### Table of surface energy and mean nearest-neighbour distance for films with (10-10) faces

For each of the 16 films with (10-10) faces below, the surface energy and mean nearest-neighbour distance were calculated with PET-MAD-S 1.6, using UPET.

| crystal | crystal structure | film | surface energy (J/m²) | mean nearest-neighbour distance (Å) |
|---|---|---|---|---|
| Cs3RbI2Br2(10-10) | R-3m | 7.4 Å | 0.21 | 3.52 |
| Mg5Pb(10-10) | P-62m | 4.8 Å | 0.77 | 3.10 |
| Mg2Sn(10-10) | P-62m | 14.6 Å | 0.56 | 3.05 |
| Al(10-10) | hcp | 12.3 Å | 0.96 | 2.81 |
| CdTe(10-10) | wurtzite | 11.9 Å | 0.24 | 2.79 |
| AlAg(10-10) | R-3m | 5.9 Å | 1.01 | 2.69 |
| GaSe(10-10) | NiAs type | 13.0 Å | 0.26 | 2.67 |
| YRe2(10-10) | P6_3/mmc | 4.7 Å | 2.22 | 2.66 |
| MoGe(10-10) | P6/mmm | 15.6 Å | 2.23 | 2.61 |
| WMo2(10-10) | CdI2 type | 11.5 Å | 3.30 | 2.61 |
| Al5W(10-10) | P6_322 | 4.3 Å | 2.10 | 2.61 |
| CdSe(10-10) | wurtzite | 7.6 Å | 0.32 | 2.58 |
| TaW2(10-10) | CdI2 type | 3.9 Å | 3.40 | 2.49 |
| Zr2HfN3(10-10) | P-3m1 | 5.5 Å | 2.58 | 2.10 |
| Ru2B3(10-10) | P6_3/mmc | 7.5 Å | 2.86 | 2.00 |
| CdCN2(10-10) | R-3m | 4.1 Å | 1.07 | 1.47 |

There is a broad tendency for the mean nearest-neighbour distance to fall as the surface energy rises, with some exceptions. The tendency does not hold for WMo2(10-10) and CdCN2(10-10). Although WMo2(10-10) has a higher surface energy (3.30 J/m², against 1.07 J/m² for CdCN2(10-10)), its mean nearest-neighbour distance of 2.61 Å is larger than the 1.47 Å of CdCN2(10-10).

Likewise, AlAg(10-10) has a higher surface energy than CdSe(10-10) (1.01 J/m² and 0.32 J/m² respectively), although its mean nearest-neighbour distance, 2.69 Å, is larger than the 2.58 Å found for CdSe(10-10). Averaged over the 3 crystals that contain tungsten, the surface energy is 2.93 J/m², compared with 1.18 J/m² for the others. TaW2(10-10) has the highest surface energy in the table, at 3.40 J/m², while Cs3RbI2Br2(10-10) has the lowest, at 0.21 J/m².